## Results for crystals of space group R3m: longitudinal speed of sound, transverse speed of sound and elastic constant C11

The table lists the longitudinal speed of sound, transverse speed of sound and elastic constant C11 of 12 crystals of space group R3m, calculated with rigid-ion Morse in LAMMPS.

```
crystal	longitudinal speed of sound (km/s)	transverse speed of sound (km/s)	C11 (GPa)
MgZn4O5	6.1	2.65	216.3
Mg2Zn5O7	6.2	2.69	212.4
Mg2Zn3O5	6.4	2.75	207.4
MgCoO2	6.4	2.82	183.3
Mg3Zn4O7	6.4	2.77	206.2
CaZnO2	6.7	3.56	111.8
CaZnFe4O8	7.3	3.56	278.2
CaMgFe4O8	7.5	3.65	269.0
Sc2ZnO4	7.6	3.63	276.9
ScZnAlO4	8.1	4.01	295.1
Mg3Al2O6	8.2	3.11	216.4
MgSc2O4	8.3	3.93	264.7
```

At 8.3 km/s, MgSc2O4 showed the highest longitudinal speed of sound of the table. MgZn4O5 showed the lowest longitudinal speed of sound, at 6.1 km/s. As a tendency, the transverse speed of sound was higher for crystals with a higher longitudinal speed of sound. Mg3Al2O6 was an exception when compared with CaMgFe4O8. Its longitudinal speed of sound was higher, 8.2 km/s against 7.5 km/s, and yet its transverse speed of sound was lower, 3.11 km/s against 3.65 km/s.